Density of states near the Fermi level and defect formation energy of point defects in crystals that contain boron

What follows are the calculated density of states near the Fermi level and defect formation energy of 14 point defects in crystals that contain boron. The method was PBEsol, and the program was VASP 6.6.1.

| crystal | crystal structure | defect | DOS within 0.4 eV of the Fermi level (states/eV per atom) | defect formation energy (eV) |
|---|---|---|---|---|
| Re7B3 | P6_3mc | Re interstitial, cell of 41 atoms | 0.5 | 8.004 |
| Ti2SnB | P6_3/mmc | Ti interstitial, cell of 33 atoms | 0.5 | 4.262 |
| MoB4 | Immm | Mo vacancy, cell of 39 atoms | 0.2 | 4.212 |
| MgAl3B8 | Pmmm | C interstitial, cell of 49 atoms | 0.1 | 3.362 |
| RuB2 | Pmmn | B interstitial, cell of 25 atoms | 0.3 | 3.302 |
| W2B | I4/mcm | W vacancy, cell of 23 atoms | 0.5 | 2.847 |
| FeNi3B4 | Pm | O interstitial, cell of 33 atoms | 0.4 | 2.201 |
| Fe2B | I4/mcm | Fe-on-B antisite, cell of 24 atoms | 1.0 | 1.647 |
| TaB | rock salt | O interstitial, cell of 33 atoms | 0.2 | 1.302 |
| FeNiB2 | Amm2 | B vacancy (site 1 of 2), cell of 23 atoms | 0.5 | 1.055 |
| GaBAsP | R3m | Ga-on-As antisite, cell of 28 atoms | 0.2 | 0.949 |
| CrB2 | P6/mmm | B vacancy, cell of 23 atoms | 0.6 | 0.035 |
| FeNiB | Ima2 | Ni-on-Fe antisite, cell of 24 atoms | 0.8 | -0.112 |
| MgScB4 | Pmmm | Sc-on-Mg antisite, cell of 24 atoms | 0.2 | -2.071 |

There is no clear link between the density of states near the Fermi level and the defect formation energy in these crystals.

All defects here are neutral. Their energies assume that atoms are exchanged with the pure elements.